This memo collects calculated densities of states near the Fermi level for 13 crystals that contain cobalt. The calculations were run with PBEsol in Quantum ESPRESSO 7.5. The crystal structures had been relaxed with PBE before these calculations were run. The mean atomic mass in the table is not a result of the calculations. It follows directly from the formula.

```
crystal     structure  DOS within 0.2 eV of the Fermi level (states/eV per atom)  mean atomic mass (u)
CoNi2Si6        P-3m1                                                       0.19                  38.3
CoNiSi4        P4/mmm                                                       0.20                  38.3
MnAl2Co        P4/mmm                                                       0.44                  42.0
AlCo        CsCl type                                                       0.45                  43.0
CoNiRuSi6        I4mm                                                       0.40                  43.0
CoNi3Si4           Pm                                                       0.28                  43.4
CoNiPtSi6        I4mm                                                       0.16                  53.5
NbCo3        P6_3/mmc                                                       0.97                  67.4
CoNiRu           P3m1                                                       1.40                  72.9
TlCo2S2        I4/mmm                                                       0.64                  77.3
Ti2CoCu3W2       I4mm                                                       0.84                  89.1
Zr2Co3Os         R-3m                                                       1.18                  91.6
Ta3Co3RuGe         R3                                                       0.89                 111.7
```

Of the crystals in the table, CoNiRu has the highest density of states near the Fermi level, at 1.40 states/eV per atom, and CoNiPtSi6 has the lowest, at 0.16 states/eV per atom. In most cases, a higher density of states near the Fermi level goes together with a higher mean atomic mass. One exception: MnAl2Co has a higher density of states near the Fermi level than CoNiPtSi6 (0.44 states/eV per atom against 0.16 states/eV per atom), while the mean atomic mass of MnAl2Co is lower (42.0 u against 53.5 u). Averaged over the 5 crystals that contain silicon, the density of states near the Fermi level is 0.25 states/eV per atom, compared with 0.85 states/eV per atom for the rest.

Not all of these crystals are known to be makeable. Some exist only on paper, and calculations of this kind do not settle the question.